This table holds the maximum zone-centre phonon frequency without LO shift and elastic constant C13 of 10 crystals of three elements. All values were computed in Quantum ESPRESSO at the LDA level.

| crystal | structure | max. phonon at Γ, no LO shift (cm⁻¹) | C13 (GPa) |
|---|---|---|---|
| SrIn2H2 | P-3m1 | 1214.5 | 21 |
| CsGaF4 | I-4m2 | 621.1 | 23 |
| Ba2AsCl | R-3m | 152.7 | 25 |
| In2AsP | I-42d | 324.2 | 52 |
| BeHgS2 | R3m | 602.3 | 59 |
| AlIn2As3 | P-3m1 | 227.8 | 68 |
| Al2PN | P-4m2 | 546.3 | 106 |
| ZrCdO3 | R-3 | 647.3 | 109 |
| InCuO2 | P6_3/mmc | 744.7 | 122 |
| ZrSiO4 | I4_1/amd | 1020.7 | 157 |

Of the crystals in the table, SrIn2H2 has the highest maximum zone-centre phonon frequency without LO shift, 1214.5 cm⁻¹, and Ba2AsCl the lowest, 152.7 cm⁻¹. Sorted by maximum zone-centre phonon frequency without LO shift, the crystals show no clear pattern in their elastic constants C13.